The table below lists the elastic constant C33, elastic constant C12 and Debye temperature of 11 crystals of three elements. All values were calculated with MACE-MPA-0 in MACE.

```json
[
  {"crystal": "CsKI2 (P-3m1)", "C33 (GPa)": 22, "C12 (GPa)": 6, "elastic Debye temperature (K)": 111.0},
  {"crystal": "In2Au2Sn (P-3m1)", "C33 (GPa)": 49, "C12 (GPa)": 43, "elastic Debye temperature (K)": 96.2},
  {"crystal": "LaCd2Ge2 (P-3m1)", "C33 (GPa)": 71, "C12 (GPa)": 41, "elastic Debye temperature (K)": 229.5},
  {"crystal": "Pd6SiGe2 (P-6)", "C33 (GPa)": 155, "C12 (GPa)": 124, "elastic Debye temperature (K)": 279.1},
  {"crystal": "MgSnN2 (P3m1)", "C33 (GPa)": 182, "C12 (GPa)": 98, "elastic Debye temperature (K)": 450.4},
  {"crystal": "Al4CuPt (P4/mmm)", "C33 (GPa)": 199, "C12 (GPa)": 38, "elastic Debye temperature (K)": 339.1},
  {"crystal": "WMoN2 (P3m1)", "C33 (GPa)": 339, "C12 (GPa)": 201, "elastic Debye temperature (K)": 323.5},
  {"crystal": "Co3Ni4Cu (P3m1)", "C33 (GPa)": 346, "C12 (GPa)": 154, "elastic Debye temperature (K)": 459.1},
  {"crystal": "Zr2PC (P4/mmm)", "C33 (GPa)": 369, "C12 (GPa)": 129, "elastic Debye temperature (K)": 555.9},
  {"crystal": "WTeO6 (P4/mmm)", "C33 (GPa)": 487, "C12 (GPa)": 7, "elastic Debye temperature (K)": 588.0},
  {"crystal": "HfNbC2 (P-3m1)", "C33 (GPa)": 499, "C12 (GPa)": 149, "elastic Debye temperature (K)": 481.6}
]
```

The highest Debye temperature in the table belongs to WTeO6, with 588.0 K. The lowest Debye temperature is that of In2Au2Sn, with 96.2 K. The Debye temperature and the elastic constant C33 vary largely in the same direction: a higher Debye temperature usually coincides with a higher elastic constant C33. A counterexample is provided by MgSnN2 and WMoN2. With a Debye temperature of 450.4 K, MgSnN2 exceeds the 323.5 K of WMoN2 in this respect, yet its elastic constant C33 is lower: 182 GPa, as opposed to 339 GPa for WMoN2.